**Calculated change in volume per atom and substitution energy of selenium-doped crystals that contain bromine**

For 7 selenium-doped crystals that contain bromine, we calculated the change in volume per atom and substitution energy with PET-OMat-S+D3(BJ), using UPET, and gathered the results in the table.

| crystal | crystal structure | defect | change in volume (%) | substitution energy (eV) |
|---|---|---|---|---|
| RbKIBr | P4/mmm | Se-doped, cell of 32 atoms | -0.72 | 2.2 |
| ZrHfBr8 | P2 | Se-doped, cell of 40 atoms | -0.17 | 2.5 |
| MgCdI2Br2 | Pmm2 | Se-doped, cell of 24 atoms | -2.21 | 1.7 |
| CdHgBr4 | P-4m2 | Se-doped, +0.75% biaxial strain in the (001) plane, cell of 24 atoms | -1.75 | 1.8 |
| Rb3BrCl2 | P-6m2 | Se-doped, cell of 24 atoms | 0.21 | 3.0 |
| Ti2BrN2Cl | R3m | Se-doped, cell of 24 atoms | 0.12 | 2.1 |
| MgBr2 | CdI2 type | Se-doped, −0.5% biaxial strain in the (0001) plane, cell of 27 atoms | -0.56 | 2.6 |

There is a clear tendency here for a higher substitution energy to come with a larger change in volume per atom. Not every crystal fits. Se-doped MgBr2 has a substitution energy of 2.6 eV and Se-doped Ti2BrN2Cl one of 2.1 eV, so the substitution energy of Se-doped MgBr2 is higher. Yet the change in volume per atom of Se-doped MgBr2 is smaller: -0.56 % against 0.12 %.

The defects here are neutral, and their energies refer to atoms exchanged with the pure elements.